# Computed band gap, formation energy and mean nearest-neighbour distance for crystals that contain zinc

Listed below are the band gap, formation energy and mean nearest-neighbour distance of 8 crystals that contain zinc, as calculated with TPSS in VASP.

```json
[
  {"crystal": "KZn2", "structure": "cubic Laves", "band gap (eV)": 0.000, "formation energy (eV/atom)": 0.216, "mean nearest-neighbour distance (Å)": 3.07},
  {"crystal": "Ti3Zn", "structure": "Cu3Au type", "band gap (eV)": 0.000, "formation energy (eV/atom)": -0.118, "mean nearest-neighbour distance (Å)": 2.81},
  {"crystal": "ZnPt3", "structure": "Cu3Au type", "band gap (eV)": 0.000, "formation energy (eV/atom)": -0.329, "mean nearest-neighbour distance (Å)": 2.76},
  {"crystal": "ZnSe", "structure": "wurtzite", "band gap (eV)": 1.461, "formation energy (eV/atom)": -0.676, "mean nearest-neighbour distance (Å)": 2.47},
  {"crystal": "Zn4TeSeS2", "structure": "Pmm2", "band gap (eV)": 1.316, "formation energy (eV/atom)": -0.622, "mean nearest-neighbour distance (Å)": 2.42},
  {"crystal": "Zn4TeSe2O", "structure": "P-42m", "band gap (eV)": 0.000, "formation energy (eV/atom)": -0.648, "mean nearest-neighbour distance (Å)": 2.25},
  {"crystal": "ZnSnO3", "structure": "R3c", "band gap (eV)": 1.302, "formation energy (eV/atom)": -1.643, "mean nearest-neighbour distance (Å)": 2.03},
  {"crystal": "MgZn3O4", "structure": "I-42m", "band gap (eV)": 1.345, "formation energy (eV/atom)": -1.746, "mean nearest-neighbour distance (Å)": 1.98}
]
```

The largest mean nearest-neighbour distance in the table belongs to KZn2, at 3.07 Å, and the smallest to MgZn3O4, at 1.98 Å. Crystals with a higher formation energy mostly have a larger mean nearest-neighbour distance as well, though the rule does not hold for every pair. One exception is Zn4TeSeS2: its formation energy is higher than that of ZnSe (−0.622 eV/atom against −0.676 eV/atom), yet its mean nearest-neighbour distance is smaller, at 2.42 Å against 2.47 Å.